## Crystals of three elements: density and volume per atom

We calculated the density and volume per atom for 14 crystals of three elements, using PBE in VASP, and collected the results in the table that follows. We didn't calculate the mean atomic mass. You can read it off the chemical formula.

```
crystal             mean atomic mass (u)  density (g/cm³)  volume per atom (Å³)
RuBrCl4 (P4/mmm)                    53.8             3.31                  27.0
Mg2ZnO3 (P4mm)                      27.0             3.80                  11.8
Al4B3Sb (P-3m1)                     32.8             3.85                  14.1
BaCaF4 (P4/mmm)                     42.2             4.08                  17.2
InBS3 (R-3c)                        44.4             4.51                  16.3
Ca3TlRh (P6_3/mmc)                  85.5             4.69                  30.3
Cd4SeS3 (C2)                        78.1             4.79                  27.1
PdPt3S8 (P-3m1)                     79.0             5.52                  23.8
ZrBF (P4/nmm)                       40.3             5.53                  12.1
NdTl2P3 (P-62m)                    107.7             5.82                  30.7
Li3Cd2Pb2 (C2/m)                    94.3             6.00                  26.1
In2PtSe2 (Cmmm)                    116.5             6.72                  28.8
Pb4Te3Se (Fmm2)                    161.3             7.74                  34.6
Pt3WTe (P1)                        179.3            14.84                  20.1
```

Looking across the table, a larger volume per atom tends to come with a higher mean atomic mass. The tendency does not hold for every pair. Ca3TlRh has the larger volume per atom (30.3 Å³ against 20.1 Å³ for Pt3WTe), yet its mean atomic mass of 85.5 u is lower than that of Pt3WTe, at 179.3 u. The mean volume per atom is 14.2 Å³ for the 3 crystals that contain boron and 25.2 Å³ for all the rest.